Let's start with the table. It holds the work function, band gap and surface energy of 10 films that contain lithium, all computed with PBEsol in GPAW.

```
crystal,crystal structure,film,work function (eV),band gap (eV),surface energy (J/m²)
Li3Ga2(10-11),R-3m,10.9 Å,3.07,0.00,0.82
LiAuAsCl(010),Pmmn,7.1 Å,4.82,0.00,0.52
LiIn2Ru(110),Heusler,4.5 Å,3.98,0.00,1.04
LiMg2Pt(110),Heusler,4.5 Å,3.58,0.00,1.02
Li2AgP(0001),P6_3/mmc,7.6 Å,1.96,0.00,0.48
Li3Ag(110),Fm-3m,9.1 Å,3.28,0.00,0.64
Li2InPd(110),F-43m,4.5 Å,3.69,0.00,0.86
LiMg7(11-20),P-6m2,7.9 Å,3.53,0.00,0.79
Li9Al4(001),P-1,10.3 Å,2.90,0.00,0.76
LiGa3(111),Cu3Au type,4.6 Å,4.05,0.00,0.60
```

If you scan the surface energy column, the top value belongs to LiIn2Ru(110) with 1.04 J/m² and the bottom value to Li2AgP(0001) with 0.48 J/m². Sorting by surface energy tells you little about the work function. The two don't follow each other in any obvious way in this set.